In this table you will find 10 point defects in crystals that contain molybdenum. I computed their maximum gap near the Fermi level, maximum shift of a host atom and outward shift of the neighbours with PBE+D3(BJ), running the unnamed code.

| crystal | crystal structure | defect | max. gap near the Fermi level (eV) | max. shift of a host atom (Å) | mean outward shift of neighbours (Å) |
|---|---|---|---|---|---|
| WMoSe2S2 | P-6m2 | Mo-on-W antisite, cell of 24 atoms | 0.60 | 0.01 | 0.0 |
| W3MoS8 | Imm2 | S vacancy (site 1 of 4), cell of 23 atoms | 0.43 | 0.05 | 0.0 |
| Mo4Se5S3 | Cm | Se vacancy (site 2 of 5), cell of 23 atoms | 0.26 | 0.09 | 0.0 |
| Mo2Se3S | P3m1 | Se-on-Mo antisite (next to 3 S and 3 Se), cell of 24 atoms | 0.34 | 0.19 | 0.1 |
| Mo3TeSeS4 | Cm | Se-on-S antisite (site 2 of 4), cell of 27 atoms | 0.68 | 0.04 | 0.0 |
| MoSeS | P-6m2 | Se vacancy, cell of 23 atoms | 0.34 | 0.06 | 0.0 |
| Mo4SeS7 | P3m1 | S-on-Se antisite, cell of 48 atoms | 0.67 | 0.02 | 0.0 |
| WMo3Se3S5 | Pm | Se vacancy (next to 2 Mo and 1 W), cell of 23 atoms | 0.36 | 0.06 | 0.0 |
| Mo2Te2SeS | P3m1 | Te-on-S antisite, cell of 24 atoms | 0.42 | 0.09 | 0.1 |
| Mo4TeSe4S3 | Cm | Se-on-S antisite (site 3 of 3), cell of 24 atoms | 0.57 | 0.02 | 0.0 |

Of the crystals in the table, the Se-on-S antisite in Mo3TeSeS4 has the largest maximum gap near the Fermi level (0.68 eV) and the Se vacancy in Mo4Se5S3 the smallest (0.26 eV). Where the maximum gap near the Fermi level is larger, the maximum shift of a host atom is mostly smaller. Not every pair fits. For the Se-on-S antisite in Mo3TeSeS4 and the Mo-on-W antisite in WMoSe2S2 the maximum gap near the Fermi level is 0.68 eV and 0.60 eV, the maximum shift of a host atom 0.04 Å and 0.01 Å, so the Se-on-S antisite in Mo3TeSeS4 has the larger maximum shift of a host atom in spite of its larger maximum gap near the Fermi level.